This table covers 11 crystals of four elements. For each crystal it gives band gap and mean nearest-neighbour distance, as calculated with revTPSS in VASP.

```
crystal             band gap (eV)  mean nearest-neighbour distance (Å)
K2TaBiO6 (P4/mmm)            0.00                                 2.19
Ba2ZrTiO6 (P4/mmm)           1.90                                 2.19
Sr2CdWO6 (Fm-3m)             2.89                                 2.15
AlGaCu2O4 (P-3m1)            1.27                                 1.90
TaNi3Si3Ge (Pm)              0.00                                 2.35
Tl2CdSe2O6 (R-3m)            3.07                                 1.99
Ti2VMoSi4 (Pmmm)             0.00                                 2.52
AlGa3InSb5 (R3m)             0.00                                 2.67
NaLiSb2Se4 (Pmm2)            0.23                                 2.80
Al3GaB2Sb6 (P31m)            0.00                                 2.44
Na2Ca2SbAs (Pmm2)            0.00                                 2.94
```

A larger band gap mostly goes with a smaller mean nearest-neighbour distance. This is a tendency, not a strict rule. Compare NaLiSb2Se4 with K2TaBiO6. The band gap of NaLiSb2Se4 is larger: 0.23 eV against 0.00 eV. The mean nearest-neighbour distance of NaLiSb2Se4 is larger: 2.80 Å against 2.19 Å. Another departure from the tendency involves Sr2CdWO6 and AlGaCu2O4. Of the two, Sr2CdWO6 has the larger band gap (2.89 eV versus 1.27 eV). Its mean nearest-neighbour distance is larger, however, with 2.15 Å versus 1.90 Å for AlGaCu2O4.